Results for crystals that contain iron (minimum direct gap and density)

The table lists 7 crystals that contain iron with their minimum direct gap and density. Every value comes from my WC calculations in SIESTA 5.4.2.

| crystal | structure | minimum direct gap (eV) | density (g/cm³) |
|---|---|---|---|
| FeAs2 | Pnnm | 0.402 | 7.57 |
| Al3GaFe2 | C2 | 0.619 | 5.71 |
| FeAsS | P2_1/c | 0.903 | 6.36 |
| VFeSb | half-Heusler | 0.911 | 7.97 |
| BiFeO3 | R3c | 0.943 | 8.57 |
| NbFeSb | half-Heusler | 1.127 | 8.66 |
| TaFeSb | half-Heusler | 1.454 | 11.52 |

I get the largest minimum direct gap for TaFeSb (1.454 eV) and the smallest minimum direct gap for FeAs2 (0.402 eV). I see a general trend: a higher density usually comes with a larger minimum direct gap. FeAs2 and Al3GaFe2 don't fit the trend. Although FeAs2 has the higher density (7.57 g/cm³ versus 5.71 g/cm³), its minimum direct gap is smaller: 0.402 eV against 0.619 eV. For the 3 crystals that contain antimony I get a mean minimum direct gap of 1.164 eV, against 0.717 eV for all the others. For the series VFeSb 0.911 eV, NbFeSb 1.127 eV, TaFeSb 1.454 eV, the minimum direct gap increases at each step down the group.